Crystals of space group Pmm2 and their density, volume per atom and formation energy

The table lists the density, volume per atom and formation energy of 9 crystals of space group Pmm2, as calculated with SevenNet-0 in SevenNet. The mean atomic mass follows from the composition and is therefore not a calculated result.

```
crystal       density (g/cm³)  mean atomic mass (u)  volume per atom (Å³)  formation energy (eV/atom)
Zr3TiO8                   5.4                    37                  11.4                      -3.218
ZrTiGe2O6                 4.6                    38                  13.6                      -2.229
TiSnSeO2                  5.1                    56                  18.0                      -1.648
SrCaHf2O6                 6.8                    58                  14.1                      -3.353
BaCaHf2O6                 7.3                    63                  14.4                      -3.361
KLaHf2O6                  7.4                    63                  14.1                      -3.334
La4Sb2BrClF4              6.0                    83                  23.0                      -2.651
Cd8Te3Se3S2               6.1                    99                  27.0                      -0.445
Sn8Te3Se3S2               5.7                   102                  29.9                      -0.359
```

Crystals with a larger volume per atom tend to have a higher mean atomic mass as well. An exception is formed by TiSnSeO2 and KLaHf2O6: TiSnSeO2 has the larger volume per atom (18.0 Å³ against 14.1 Å³), yet its mean atomic mass is lower (56 u against 63 u). The largest volume per atom in the table is found for Sn8Te3Se3S2 (29.9 Å³), the smallest for Zr3TiO8 (11.4 Å³). Averaged over the 6 crystals that contain oxygen, the volume per atom is 14.3 Å³, compared with 26.6 Å³ for the rest of the table.